The table below lists the mean nearest-neighbour distance, Debye temperature and Poisson's ratio of 12 crystals that contain iron, all calculated with EAM in LAMMPS 22 Jul 2025.

| crystal | structure | mean nearest-neighbour distance (Å) | elastic Debye temperature (K) | Poisson's ratio |
|---|---|---|---|---|
| Fe2PdPt | Pmm2 | 2.56 | 250.23 | 0.393 |
| FePd3Pt4 | P-4m2 | 2.71 | 282.67 | 0.377 |
| Fe5Cu3 | R-3m | 2.56 | 295.81 | 0.379 |
| Fe2CoNi | P3m1 | 2.52 | 333.15 | 0.362 |
| Fe3Co3Ni4Pd2 | Cm | 2.53 | 345.71 | 0.350 |
| Fe2CoNi | I4/mmm | 2.51 | 346.62 | 0.354 |
| FeCoNi | Pmc2_1 | 2.50 | 368.98 | 0.347 |
| FeCo2Ni | P4/mmm | 2.51 | 384.96 | 0.342 |
| Fe2Co5Ni3 | P3m1 | 2.50 | 392.06 | 0.340 |
| FeCoNi2 | I-4m2 | 2.50 | 403.50 | 0.326 |
| Fe6CoNi | P4/mmm | 2.47 | 430.92 | 0.320 |
| Fe5Co2 | C2/m | 2.46 | 443.57 | 0.320 |

On the whole, the mean nearest-neighbour distance runs against the Debye temperature, with crystals of higher Debye temperature mostly showing a smaller mean nearest-neighbour distance. A counterexample is provided by FePd3Pt4, whose Debye temperature of 282.67 K is higher than the 250.23 K of Fe2PdPt, while its mean nearest-neighbour distance of 2.71 Å is larger than that of Fe2PdPt, which is 2.56 Å. The two ends of the range in mean nearest-neighbour distance are marked by FePd3Pt4, with 2.71 Å, and by Fe5Co2, with 2.46 Å.